### Calculated effective hole mass and band gap for crystals of space group C2

I ran 8 crystals of space group C2 through SIESTA at the WC level. The table gives their effective hole mass and band gap. Before these runs, the structures were relaxed with a different method, PBEsol. The mean atomic mass column comes straight from the formula, not from the calculations.

```
crystal,hole mass (mₑ),mean atomic mass (u),band gap (eV)
LuScSi2O7,3.008,35.28,4.673
Ge2CO6,3.711,28.14,3.606
LaYNb2O8,1.764,45.13,3.461
LuSc5Ta2O14,1.764,44.80,3.340
Si2Se3S,0.897,54.19,2.383
AlGa2As2P,0.176,57.87,1.342
Sn2Se3S,0.400,84.40,1.163
Al2In2S5O,0.477,45.99,0.693
```

Of all these crystals, Ge2CO6 has the largest effective hole mass and AlGa2As2P the smallest. The values are 3.711 mₑ and 0.176 mₑ. There is a rough inverse trend. A higher mean atomic mass mostly comes with a smaller effective hole mass. The trend breaks for Si2Se3S and Al2In2S5O. Their mean atomic masses are 54.19 u and 45.99 u, their effective hole masses 0.897 mₑ and 0.477 mₑ. So Si2Se3S has the higher mean atomic mass but a larger effective hole mass. The mean effective hole mass is 2.145 mₑ for the 5 crystals that contain oxygen. For all others it is 0.491 mₑ.